For 12 crystals that contain aluminium, the table gives the mean nearest-neighbour distance and formation energy as calculated with PBEsol in Quantum ESPRESSO.

```
crystal              mean nearest-neighbour distance (Å)  formation energy (eV/atom)
CrAl3O6 (R3)                                        1.87                     -2.8066
CrAlRu2 (Heusler)                                   2.56                     -0.3089
Sr3CaAl6O13 (R3m)                                   1.89                     -3.0537
AlMoN2 (P3m1)                                       1.90                     -0.7350
TaNbAl2O8 (P2)                                      1.89                     -2.9597
La2AlGaSe6 (P4/mmm)                                 2.63                     -1.0223
Al2GaIn5P8 (Fmm2)                                   2.43                     -0.3137
AlGaO3 (Imma)                                       1.85                     -2.4030
Al6Se7 (P2_1/m)                                     2.53                     -0.6421
La2AlSi (Amm2)                                      2.86                     -0.5812
Al2Cu (I4_1/amd)                                    2.57                     -0.1065
AlBiO3 (Cm)                                         1.92                     -2.1506
```

Where the formation energy is higher, the mean nearest-neighbour distance is mostly larger as well. One exception is Al2GaIn5P8, whose formation energy (-0.3137 eV/atom) is higher than that of La2AlGaSe6 (-1.0223 eV/atom) while its mean nearest-neighbour distance (2.43 Å) is smaller than that of La2AlGaSe6 (2.63 Å).